Table of ionisation energy, electron affinity and band gap for films with (100) faces

Using GPAW with HSE06@PBE, we calculated the ionisation energy, electron affinity and band gap for 15 films with (100) faces. The table shows what came out. The calculations start from structures that had already been relaxed with PBE.

```
crystal        crystal structure                     film  ionisation energy (eV)  electron affinity (eV)  band gap (eV)
KMgSb(100)                P4/nmm                    4.8 Å                   3.462                    1.85            1.6
SiGe2(100)                  C2/m         18.0 Å, H-capped                   4.678                    3.38            1.3
Si4GeSn(100)                Imm2          6.0 Å, H-capped                   4.933                    3.14            1.8
GaAlAs2(100)               P-4m2                    6.1 Å                   5.570                    4.65            0.9
Ga6AsP5(100)                  C2                   17.6 Å                   5.639                    3.94            1.7
Al4N3F3(100)                  C2                   16.4 Å                   5.704                    2.81            2.9
GaTlTeSe(100)             P4/mbm                   12.7 Å                   5.788                    4.72            1.1
AlGa4P5(100)                Imm2                    7.8 Å                   5.907                    3.88            2.0
LiAg3Cl4(100)               C2/m                    6.4 Å                   6.963                    3.54            3.4
Al3InO6(100)                   –  12 Å, In at the surface                   7.743                    3.11            4.6
InHO2(100)                Pmn2_1                   13.3 Å                   7.765                    4.70            3.1
CdSnO3(100)                 C2/m                   17.4 Å                   8.139                    6.07            2.1
SnCO4(100)                   I-4                    9.7 Å                   9.695                    5.96            3.7
GeO2(100)                   Pbcn                    6.6 Å                   9.768                    6.29            3.5
GaPO4(100)                   I-4                    7.5 Å                   9.822                    4.97            4.8
```

The largest electron affinity belongs to GeO2(100) (6.29 eV). The smallest electron affinity belongs to KMgSb(100) (1.85 eV). Crystals with a larger electron affinity mostly have a higher ionisation energy as well. GaAlAs2(100) and Al3InO6(100) go against this. Although GaAlAs2(100) has the larger electron affinity of the two, 4.65 eV against 3.11 eV, its ionisation energy is lower, 5.570 eV against 7.743 eV. If we split the table, the 6 crystals that contain oxygen come to a mean electron affinity of 5.18 eV, compared with 3.55 eV for the others. Si4GeSn(100) and Al3InO6(100) have nearly the same electron affinity (3.14 eV and 3.11 eV) but clearly different ionisation energies: 4.933 eV and 7.743 eV.